For 10 point defects in crystals that contain tantalum, the table gives the maximum atomic spin moment, distance to the site's neighbours, change in volume per atom and maximum gap near the Fermi level that r2SCAN calculations in the unnamed plane-wave code yield.

| crystal | crystal structure | defect | max. spin moment of an atom (μB) | mean distance to neighbours (Å) | change in volume (%) | max. gap near the Fermi level (eV) |
|---|---|---|---|---|---|---|
| Ba4Ta2O9 | P6_3/m | Mo-doped, cell of 30 atoms | 0.41 | 1.87 | -0.7 | 2.8 |
| Ta2O5 | Pmmn | 12.5% Rh | 0.76 | 1.95 | -0.7 | 0.7 |
| Ba2LaTaO6 | R-3 | Ti-doped, cell of 40 atoms | 0.14 | 1.98 | -0.9 | 3.7 |
| LuYTa2O8 | C2 | 6.25% N | 0.58 | 1.99 | 0.7 | 2.8 |
| LiTaO3 | R3c | 25% Te | 0.16 | 2.05 | 1.2 | 2.2 |
| Ba2TaAlO6 | Fm-3m | Zn-doped, cell of 40 atoms | 0.12 | 2.06 | 1.6 | 3.9 |
| ScTaO4 | P2/c | 12.5% Hf | 0.16 | 2.08 | 0.8 | 4.5 |
| YScTa2O8 | P2 | Hf-doped, cell of 48 atoms | 0.08 | 2.12 | -0.2 | 4.6 |
| Ba3SrTa2O9 | P6_3/m | N-doped, cell of 30 atoms | 0.71 | 2.18 | 0.4 | 2.2 |
| TaInO4 | P2/c | 3.12% P | 0.45 | 2.43 | 2.5 | 1.4 |

When we move to crystals whose maximum atomic spin moment is larger, the maximum gap near the Fermi level mostly becomes smaller. Compare LuYTa2O8 with 6.25% N with LiTaO3 with 25% Te: the maximum atomic spin moment is 0.58 μB for LuYTa2O8 with 6.25% N and 0.16 μB for LiTaO3 with 25% Te, while the maximum gap near the Fermi level is 2.8 eV and 2.2 eV. So the crystal with the larger maximum atomic spin moment here has the larger maximum gap near the Fermi level. The maximum gap near the Fermi level ranges from 0.7 eV for Ta2O5 with 12.5% Rh to 4.6 eV for Hf-doped YScTa2O8.